# Sheets that contain molybdenum: in-plane Young's modulus and mean nearest-neighbour distance

For 10 sheets that contain molybdenum I calculated the in-plane Young's modulus and mean nearest-neighbour distance with PBE, using the unnamed plane-wave code, and collected the results below.

```
crystal,in-plane Young's modulus (N/m),mean nearest-neighbour distance (Å)
MoS2,123.8,2.41
WMoS4,130.6,2.41
Mo3SeS5,120.0,2.43
Mo3Se2S4,116.4,2.44
Mo3Se5S,106.6,2.50
MoTeS,99.7,2.51
WMo2Te3S3,102.9,2.53
MoSe2,103.7,2.54
WMoSe4,109.3,2.54
WMoTe4,81.9,2.74
```

The in-plane Young's modulus runs from 81.9 N/m for WMoTe4 up to 130.6 N/m for WMoS4. In-plane Young's modulus and mean nearest-neighbour distance tend to move in opposite directions here. The crystals with a higher in-plane Young's modulus mostly show a smaller mean nearest-neighbour distance. Compare WMoSe4 and MoTeS: WMoSe4 has an in-plane Young's modulus of 109.3 N/m and MoTeS one of 99.7 N/m, so WMoSe4 has the higher in-plane Young's modulus. Its mean nearest-neighbour distance is larger, though: 2.54 Å for WMoSe4, 2.51 Å for MoTeS. Mean in-plane Young's modulus: 94.8 N/m for the 3 crystals that contain tellurium, 115.8 N/m for all others.